I ran LDA calculations in SIESTA 5.4.2 for 6 sheets that contain oxygen, and the table collects their band gap and electron affinity. Before these calculations, the structures had been relaxed with rev-vdW-DF2.

```
crystal          form  band gap (eV)  electron affinity (eV)
SnO          4 layers            0.4                     3.9
HfSnO3   single layer            3.4                     2.1
PbC2O4   single layer            2.9                     3.1
NiPO3    single layer            0.5                     6.9
GeSiO3       2 layers            3.2                     2.5
WO2F2        3 layers            2.2                     6.5
```

On the whole, band gap falls as electron affinity rises in this table, with some exceptions. One exception is NiPO3: its electron affinity is larger than that of SnO (6.9 eV against 3.9 eV), yet its band gap is larger (0.5 eV against 0.4 eV). Band gap ranges from 0.4 eV for SnO up to 3.4 eV for HfSnO3.